## Calculated net spin moments per atom for crystals of space group F-43m

The table below gives the net spin moments per atom of 6 crystals of space group F-43m, calculated with HSE06 in the unnamed code. Prior to these calculations, all structures had been relaxed using PBE. The mean atomic mass is not a calculated result but follows directly from the chemical formula.

| crystal | net moment per atom (μB) | mean atomic mass (u) |
|---|---|---|
| CuSO4 | 0.167 | 27 |
| BaSrTiRuO6 | 0.200 | 47 |
| FeCuIr4Se8 | 0.357 | 109 |
| CaNbFePbO6 | 0.500 | 49 |
| BaCaNbFeO6 | 0.500 | 42 |
| SrCaNbFeO6 | 0.500 | 37 |

No clear relationship between the mean atomic mass and the net spin moment per atom emerges from this table. The 3 crystals that contain niobium have a mean net spin moment per atom of 0.500 μB, against 0.241 μB for the rest.